HSE06 calculations in the unnamed plane-wave code supplied the Debye temperature, Poisson's ratio and Young's modulus of the 8 crystals that contain tin in the following table.

```
crystal                    elastic Debye temperature (K)  Poisson's ratio  Young's modulus (GPa)
PdSn2 (fluorite)                                  200.69            0.378                  66.28
SiGe2Sn3N8 (Cm)                                   659.85            0.250                 339.32
BaSnO3 (cubic perovskite)                         515.49            0.236                 252.76
Si2GeSn3N8 (Cm)                                   666.00            0.269                 328.02
Ba2TiSnO6 (Fm-3m)                                 561.51            0.239                 270.24
Ge3Sn3N8 (Imm2)                                   627.18            0.251                 325.27
Si3Sn3N8 (Imm2)                                   693.48            0.273                 332.78
RhSn2 (fluorite)                                  238.33            0.367                  94.16
```

The Debye temperature and the Young's modulus broadly go together: crystals whose Debye temperature is higher mostly have a higher Young's modulus. The tendency fails for Si2GeSn3N8 relative to SiGe2Sn3N8: the Debye temperature is higher for Si2GeSn3N8 (666.00 K, as against 659.85 K), whereas the Young's modulus is lower (328.02 GPa, as against 339.32 GPa). The highest Debye temperature belongs to Si3Sn3N8 (693.48 K) and the lowest to PdSn2 (200.69 K).